Below are the density and mean nearest-neighbour distance of 8 crystals that contain germanium. We calculated them with PET-OMat-S, using UPET. One column is different: the mean atomic mass is taken from the formula, not from the calculations.

| crystal | structure | density (g/cm³) | mean atomic mass (u) | mean nearest-neighbour distance (Å) |
|---|---|---|---|---|
| Si3GeO8 | C2/m | 4.7 | 24 | 1.7863 |
| Co2Ni6Si3Ge | P3m1 | 7.8 | 52 | 2.3340 |
| TiCr2Ge6 | C222 | 7.3 | 65 | 2.5787 |
| MgHgGe2As4 | I-4 | 5.3 | 84 | 2.5269 |
| Ru6GeSn | R-3m | 11.1 | 100 | 2.5402 |
| SiGe4 | C2/m | 4.6 | 64 | 2.4423 |
| Co7PtSiGe7 | Cm | 8.8 | 72 | 2.3449 |
| Au3Ge | Fm-3m | 15.1 | 166 | 2.8703 |

Compare the density with the mean atomic mass. In most cases the crystal whose density is higher also has the higher mean atomic mass. Co2Ni6Si3Ge and MgHgGe2As4 break the pattern. With 7.8 g/cm³ against 5.3 g/cm³, Co2Ni6Si3Ge has the higher density. Its mean atomic mass of 52 u is lower than the 84 u of MgHgGe2As4. Density is mean atomic mass divided by volume per atom. For MgHgGe2As4 the volume per atom is 26.042 Å³, and for Co2Ni6Si3Ge it is 11.090 Å³. So MgHgGe2As4 is less dense, even with its heavier atoms. Split the table in two. The 4 crystals that contain silicon have a mean density of 6.5 g/cm³. The others have a mean of 9.7 g/cm³. The density ranges from 4.6 g/cm³ for SiGe4 to 15.1 g/cm³ for Au3Ge.